### Calculated Poisson's ratio, transverse speed of sound, longitudinal speed of sound and density of crystals of space group Cm that contain silicon

The table below lists the calculated Poisson's ratio, transverse speed of sound, longitudinal speed of sound and density of 9 crystals of space group Cm that contain silicon. All values were obtained with PBEsol in the unnamed plane-wave code.

\begin{tabular}{lrrrr}
\hline
crystal & Poisson's ratio & transverse speed of sound (km/s) & longitudinal speed of sound (km/s) & density (g/cm³) \\
\hline
Si2Sn & 0.24 & 3.299 & 5.7 & 4.0 \\
Cu2HgSiSeS3 & 0.34 & 2.259 & 4.6 & 5.6 \\
Cu4SiGeTe6 & 0.32 & 2.007 & 3.9 & 6.0 \\
Cu2HgSiSe3S & 0.34 & 2.070 & 4.2 & 6.1 \\
Zr4Si3Ge5 & 0.21 & 3.681 & 6.1 & 6.5 \\
Zr4SiGe7 & 0.22 & 3.414 & 5.7 & 7.1 \\
ZrHf3Si8 & 0.20 & 3.709 & 6.1 & 7.4 \\
VMoSiGe3 & 0.19 & 4.218 & 6.8 & 7.7 \\
WMoSiGe3 & 0.18 & 3.982 & 6.4 & 10.1 \\
\hline
\end{tabular}

- The density and the Poisson's ratio largely run against each other, so a higher density mostly comes with a lower Poisson's ratio.
- The trend does not hold for Cu2HgSiSe3S and Si2Sn. Although the density of Cu2HgSiSe3S, 6.1 g/cm³, is higher than that of Si2Sn, 4.0 g/cm³, its Poisson's ratio is higher, at 0.34 against 0.24.
- Averaged over the 5 crystals that contain germanium, the density is 7.5 g/cm³, compared with 5.8 g/cm³ for the remaining ones.
- Among these crystals, WMoSiGe3 has the highest density at 10.1 g/cm³, while Si2Sn has the lowest at 4.0 g/cm³.